### Table of films that contain germanium with density of states near the Fermi level, surface energy, work function and mean nearest-neighbour distance

We calculate density of states near the Fermi level, surface energy, work function and mean nearest-neighbour distance for 12 films that contain germanium with PBE, running CP2K, and list the results below.

| crystal | crystal structure | film | DOS within 0.2 eV of the Fermi level (states/eV per atom) | surface energy (J/m²) | work function (eV) | mean nearest-neighbour distance (Å) |
|---|---|---|---|---|---|---|
| TaGe2(0001) | P6_222 | 6.7 Å | 0.937 | 1.782 | 4.389 | 2.6583 |
| PdIrGe(100) | P4/nmm | 5.8 Å | 0.849 | 1.452 | 4.814 | 2.4959 |
| TiGe2(001) | Fddd | 11.0 Å | 0.772 | 1.519 | 4.310 | 2.6411 |
| TaSiGe(0001) | P3_212 | 11.1 Å | 0.645 | 2.040 | 4.490 | 2.5929 |
| WSiGe(001) | Cmcm | 9.2 Å | 0.615 | 1.901 | 4.562 | 2.5551 |
| NiPtGe2(100) | Pmn2_1 | 5.4 Å | 0.587 | 1.244 | 4.635 | 2.4115 |
| PtGe2(100) | Pnnm | 11.7 Å | 0.508 | 1.462 | 4.826 | 2.4926 |
| Si2GeC(11-20) | P3m1 | 5.2 Å | 0.496 | 0.556 | 4.807 | 1.9990 |
| NiRuGe2(100) | P2_1 | 14.1 Å | 0.481 | 1.403 | 4.501 | 2.4445 |
| SrAlGe(11-20) | P-6m2 | 10.8 Å | 0.420 | 0.754 | 3.795 | 2.8136 |
| PdPtGe2(010) | Pmn2_1 | 17.4 Å | 0.386 | 1.342 | 4.413 | 2.5255 |
| NiPdSiGe(110) | Pmm2 | 4.6 Å | 0.311 | 0.762 | 4.573 | 2.4518 |

- The table shows the density of states near the Fermi level mostly following the surface energy: higher surface energy, higher density of states near the Fermi level.
- Not every pair follows the pattern. For WSiGe(001) and PdIrGe(100), the surface energies are 1.901 J/m² and 1.452 J/m², so WSiGe(001) has the higher surface energy, yet the densities of states near the Fermi level are 0.615 states/eV per atom and 0.849 states/eV per atom, and the density of states near the Fermi level of WSiGe(001) is the lower one.
- Among these crystals, TaGe2(0001) shows the highest density of states near the Fermi level (0.937 states/eV per atom), while NiPdSiGe(110) shows the lowest (0.311 states/eV per atom).